**Overview of formation energy, band gap and mean nearest-neighbour distance in crystals that contain oxygen**

This table collects 17 crystals that contain oxygen. Their formation energy, band gap and mean nearest-neighbour distance were calculated with Quantum ESPRESSO 7.5 at the PBE level.

| crystal | structure | formation energy (eV/atom) | band gap (eV) | mean nearest-neighbour distance (Å) |
|---|---|---|---|---|
| TiGe3As4O2 | P1 | -0.496 | 0.31 | 2.08 |
| Zn5Hg3O8 | Pm | -0.912 | 0.00 | 2.04 |
| BeNiO2 | P3m1 | -1.569 | 0.00 | 1.72 |
| ReMoO5 | Cc | -1.717 | 0.00 | 1.89 |
| RbYMo2O6 | P4/mmm | -2.154 | 0.00 | 2.14 |
| CaLaSn2O6 | R32 | -2.226 | 0.00 | 2.19 |
| MgZnSi2O6 | Cm | -2.296 | 3.18 | 1.77 |
| Sr2SiCO6 | R32 | -2.462 | 3.36 | 1.65 |
| ScGaO3 | Cm | -2.597 | 2.78 | 1.96 |
| LaCrO3 | cubic perovskite | -2.715 | 0.36 | 2.11 |
| Ca2TiCrO6 | P4/mmm | -2.716 | 0.00 | 2.06 |
| SrLi2TaNbO7 | I4mm | -2.751 | 1.62 | 2.04 |
| Sr3Zr2O7 | I4/mmm | -3.176 | 3.22 | 2.21 |
| La3YAl4O12 | Im-3m | -3.240 | 3.31 | 2.05 |
| ZrHfTi2O8 | I-4 | -3.247 | 3.19 | 1.91 |
| LuAlO3 | R3c | -3.305 | 5.24 | 1.94 |
| Sc4Zr2TiO12 | R-3 | -3.343 | 3.07 | 2.06 |

- There is a general trend in the table for the formation energy to be lower where the band gap is larger.
- One exception is Sr2SiCO6. Its band gap is larger than that of Sc4Zr2TiO12 (3.36 eV against 3.07 eV), yet its formation energy is higher (-2.462 eV/atom against -3.343 eV/atom).
- Grouping the rows helps here: the crystals that contain zirconium, 3 in all, have a mean band gap of 3.16 eV, and the others have a mean of 1.44 eV.